# Volume per atom, density and formation energy of crystals of space group P3m1 that contain selenium, calculated values

For 14 crystals of space group P3m1 that contain selenium, the volume per atom, density and formation energy were computed with PBE in Quantum ESPRESSO. The table shows them.

```
crystal      volume per atom (Å³)  density (g/cm³)  formation energy (eV/atom)
Hg6TeSe4S                   31.14              7.5                     -0.1599
Hg3SeS2                     28.20              7.3                     -0.1669
MgHg3Se2S2                  27.90              6.3                     -0.4162
Zn5HgTe4Se2                 28.64              5.8                     -0.4379
MgHgSe2                     28.82              5.5                     -0.7082
ZnCdSe2                     26.58              5.2                     -0.6338
MgCd2TeSe2                  31.18              4.7                     -0.7124
Be3Cd3Se2S4                 20.98              4.3                     -0.6507
MgCuSe2                     23.85              4.3                     -0.5959
NaLiNbSe2                   22.26              4.2                     -0.6876
MgGeSe2                     26.70              4.0                     -0.6604
Na2Li2TeSe3                 24.32              3.6                     -0.7984
Na2Li2Se3O                  20.50              3.2                     -0.8231
Na2Li2SeS3                  20.52              2.4                     -0.8544
```

As a tendency, a higher density goes with a larger volume per atom. An exception is Hg3SeS2: its density is higher than that of MgCd2TeSe2 (7.3 g/cm³ against 4.7 g/cm³), yet its volume per atom is smaller (28.20 Å³ against 31.18 Å³). The relation used here: density equals mean atomic mass divided by volume per atom. With the mass in u and the volume in Å³, a factor of 1.6605 converts the result to g/cm³. The volume per atom ranges from 20.50 Å³ for Na2Li2Se3O to 31.18 Å³ for MgCd2TeSe2. Calculations of this kind do not show whether all of these crystals can be made, and some of them exist only on paper.